## Volume per atom and shear modulus of crystals of space group Pmm2

Here are 11 crystals of space group Pmm2 with their volume per atom and shear modulus. The values were calculated with MACE-MPA-0, using MACE.

\begin{tabular}{lrr}
\hline
crystal & volume per atom (Å³) & shear modulus (GPa) \\
\hline
AlInSbP & 27.6 & 25.93 \\
CoAgAu2 & 16.5 & 28.41 \\
Pd2SiGe & 15.0 & 41.46 \\
Ca2Ag2SbAs & 25.0 & 18.41 \\
Al3In3AsP5 & 23.9 & 36.70 \\
HfTi2NbN4 & 10.5 & 116.94 \\
TiFeCoNi & 12.3 & 52.96 \\
Pd5Re3 & 15.0 & 82.64 \\
Cu2AgSn & 16.2 & 25.01 \\
Co11Ru & 11.2 & 97.53 \\
Co7W & 11.4 & 90.77 \\
\hline
\end{tabular}

- Of the crystals in the table, HfTi2NbN4 has the highest shear modulus (116.94 GPa) and Ca2Ag2SbAs the lowest shear modulus (18.41 GPa).
- There is a tendency for a higher shear modulus to go with a smaller volume per atom. It is a tendency, not a strict rule.
- Compare Al3In3AsP5 with Cu2AgSn: the shear modulus is 36.70 GPa for Al3In3AsP5 and 25.01 GPa for Cu2AgSn, so Al3In3AsP5 has the higher shear modulus. Even so, its volume per atom of 23.9 Å³ is larger than the 16.2 Å³ of Cu2AgSn.
- Among the 3 crystals that contain silver, the shear modulus averages 23.94 GPa, while the other crystals average 68.12 GPa.

Whether all of these crystals can be made is not something these calculations show. Some of them exist only on paper.